Crystals that contain iron compared by maximum atomic spin moment, density of states near the Fermi level and degree of spin polarisation near the Fermi level

This table holds maximum atomic spin moment, density of states near the Fermi level and degree of spin polarisation near the Fermi level for 17 crystals that contain iron. The values come from rVV10 calculations in VASP 6.6.1.

```
crystal             max. spin moment of an atom (μB)  DOS within 0.2 eV of the Fermi level (states/eV per atom)  degree of spin polarisation (%)
TaFeTe2Se2 (P-6m2)                               1.9                                                      0.639                             7.74
NbFeTe2Se2 (P-6m2)                               1.9                                                      0.920                            13.72
TaFeSe2S2 (P-6m2)                                1.6                                                      0.668                            14.09
NbFeS4 (P-6m2)                                   1.6                                                      0.707                            22.75
Fe2P2Se3S3 (Cm)                                  3.2                                                      0.651                            23.43
FeSbSe2S2 (P-6m2)                                2.0                                                      0.574                            31.62
FeClO (Pmmn)                                     3.4                                                      1.010                            44.91
FeNi (WC type)                                   2.5                                                      0.929                            54.05
TaFePb2O6 (Pmm2)                                 3.4                                                      0.292                            54.13
Fe3Pt (Cu3Au type)                               2.7                                                      1.164                            55.76
FePt (WC type)                                   2.9                                                      0.896                            56.89
FeCo2 (P-3m1)                                    2.4                                                      1.040                            58.57
FePd (WC type)                                   2.9                                                      0.997                            71.53
Cd2FeBr5Cl (P3m1)                                3.5                                                      0.409                           100.00
Mg2FeBr5Cl (P3m1)                                3.5                                                      0.356                           100.00
FeBr2 (CdI2 type)                                3.5                                                      1.006                           100.00
CdFeBr4 (C2/m)                                   3.5                                                      0.581                           100.00
```

There is no evident relation between maximum atomic spin moment and density of states near the Fermi level in these data. Averaged over the 3 crystals that contain tantalum, the density of states near the Fermi level is 0.533 states/eV per atom. The remaining crystals average 0.803 states/eV per atom.